In this experiment 8 crystals with the cubic Laves structure were calculated with r2SCAN in the unnamed plane-wave code, and their volume per atom and density are set out below. Only the mean atomic mass is not a computed value. It is given by the formula of each crystal.

```
crystal  volume per atom (Å³)  mean atomic mass (u)  density (g/cm³)
TlW2                    18.83                190.69            16.82
ScBi2                   30.91                154.31             8.29
Mo2Br                   18.32                 90.60             8.21
Zn2As                   16.44                 68.56             6.92
Al2Ru                   13.97                 51.68             6.14
NbP2                    14.43                 51.62             5.94
GaSi2                   16.11                 41.96             4.33
TiSi2                   13.48                 34.68             4.27
```

Of the crystals in the table, TlW2 has the highest density, at 16.82 g/cm³, and TiSi2 the lowest, at 4.27 g/cm³. Ranking the table by density reproduces the ranking by mean atomic mass entry for entry.